### Calculated elastic constant C12, elastic constant C11, maximum zone-centre phonon frequency without LO shift and mean nearest-neighbour distance of crystals that contain sodium

For 8 crystals that contain sodium, the elastic constant C12, elastic constant C11, maximum zone-centre phonon frequency without LO shift and mean nearest-neighbour distance were calculated with SevenNet-l3i5 using SevenNet 0.13.0, and the results are collected in the table below.

| crystal | structure | C12 (GPa) | C11 (GPa) | max. phonon at Γ, no LO shift (cm⁻¹) | mean nearest-neighbour distance (Å) |
|---|---|---|---|---|---|
| Na2TaZnO4 | P-6m2 | 126.56 | 138.7 | 805.86 | 2.0449 |
| NaNb2CuO6 | R3 | 125.64 | 200.8 | 827.49 | 1.9776 |
| NaNb2BiO6 | Fm-3m | 86.47 | 329.5 | 792.34 | 2.1955 |
| Na2TaNbO6 | R3 | 71.32 | 198.2 | 891.95 | 2.0336 |
| Na2ZnPt | P4/mmm | 47.95 | 37.2 | 312.78 | 2.5188 |
| Na4LiF5 | R-3m | 34.53 | 76.9 | 480.58 | 2.2796 |
| NaLi4F5 | I4/mmm | 28.69 | 103.9 | 522.14 | 2.0078 |
| Na2InSn | F-43m | 22.06 | 19.1 | 134.64 | 3.2839 |

There is a broad tendency for a higher elastic constant C11 to go with a higher maximum zone-centre phonon frequency without LO shift. For NaNb2BiO6 and Na2TaNbO6 the pattern is reversed: NaNb2BiO6 has the higher elastic constant C11 (329.5 GPa vs 198.2 GPa) but the lower maximum zone-centre phonon frequency without LO shift (792.34 cm⁻¹ vs 891.95 cm⁻¹). The maximum zone-centre phonon frequency without LO shift ranges from 134.64 cm⁻¹ for Na2InSn to 891.95 cm⁻¹ for Na2TaNbO6. The mean maximum zone-centre phonon frequency without LO shift is 829.41 cm⁻¹ among the 4 crystals that contain oxygen and 362.53 cm⁻¹ among the rest.